## Minimum direct gap and electron affinity across a set of films with (001) faces that contain sulfur

This section looks at 11 films with (001) faces that contain sulfur. For each of them, the minimum direct gap and electron affinity were calculated with r2SCAN, using the unnamed code.

| crystal | crystal structure | film | minimum direct gap (eV) | electron affinity (eV) |
|---|---|---|---|---|
| Li2SO4(001) | P2_1/c | 7.9 Å | 6.58 | 0.735 |
| CaSO4(001) | Cmcm | 10.5 Å | 6.92 | 1.130 |
| Ba2SrS3(001) | Immm | 13.2 Å | 2.47 | 1.433 |
| PbS(001) | rock salt | 8.9 Å | 1.29 | 3.321 |
| Ag2SO3(001) | P2_1/c | 4.7 Å | 3.25 | 3.343 |
| KNa2SbS4(001) | I-42m | 3.9 Å | 2.93 | 3.606 |
| BaTiS4(001) | C2/c | 8.3 Å | 1.60 | 3.775 |
| Bi2SO2(001) | Pnnm | 9.5 Å | 0.85 | 4.030 |
| RuS2(001) | Pa-3 | 8.4 Å | 1.10 | 4.052 |
| MgNb2S4(001) | Pnnm | 8.4 Å | 0.16 | 4.183 |
| La5Bi5S2O18(001) | – | 10 Å, S at the surface | 0.72 | 5.398 |

CaSO4(001) has the largest minimum direct gap in the table (6.92 eV), while the smallest minimum direct gap belongs to MgNb2S4(001) (0.16 eV). On the whole, the minimum direct gap tends to be smaller where the electron affinity is larger. Ag2SO3(001) and Ba2SrS3(001) go against this tendency. Ag2SO3(001) has the larger electron affinity of the two (3.343 eV against 1.433 eV), but its minimum direct gap (3.25 eV) is larger than that of Ba2SrS3(001) (2.47 eV). The same kind of deviation appears for KNa2SbS4(001) and PbS(001). The electron affinity of KNa2SbS4(001) is larger (3.606 eV against 3.321 eV), while its minimum direct gap, 2.93 eV, is larger than the value of 1.29 eV for PbS(001). If the table is split, the 5 crystals that contain oxygen give a mean minimum direct gap of 3.66 eV, and the remaining crystals give 1.59 eV.